All values below are calculated results, not measurements: longitudinal speed of sound, maximum zone-centre phonon frequency without LO shift and density of 9 crystals of space group Pm, obtained with MACE-MPA-0 using MACE 0.3.16.

| crystal | longitudinal speed of sound (km/s) | max. phonon at Γ, no LO shift (cm⁻¹) | density (g/cm³) |
|---|---|---|---|
| Nb3Ir4WSi4 | 5.8 | 396 | 12.6 |
| NiPd3Pt4Si8 | 5.1 | 374 | 9.8 |
| HfW3Si3Ge | 4.9 | 408 | 12.1 |
| HfTi2IrSi4 | 5.1 | 354 | 8.0 |
| NdFe3B4 | 6.1 | 702 | 6.9 |
| TiTa2NbV2C4 | 6.6 | 673 | 9.1 |
| Si3Ge2SnN8 | 7.5 | 946 | 4.5 |
| Sc4GaIn3N8 | 7.0 | 573 | 6.2 |
| Pt3IrSi2Ge2 | 4.6 | 364 | 12.9 |

The longitudinal speed of sound of Si3Ge2SnN8 is the highest in the set (7.5 km/s), and that of Pt3IrSi2Ge2 is the lowest (4.6 km/s). Longitudinal speed of sound and density run against each other here: a higher longitudinal speed of sound mostly comes with a lower density. Compare Nb3Ir4WSi4 with NiPd3Pt4Si8: longitudinal speed of sound 5.8 km/s against 5.1 km/s, so Nb3Ir4WSi4 has the higher longitudinal speed of sound. Its density, 12.6 g/cm³, is still higher than the 9.8 g/cm³ of NiPd3Pt4Si8.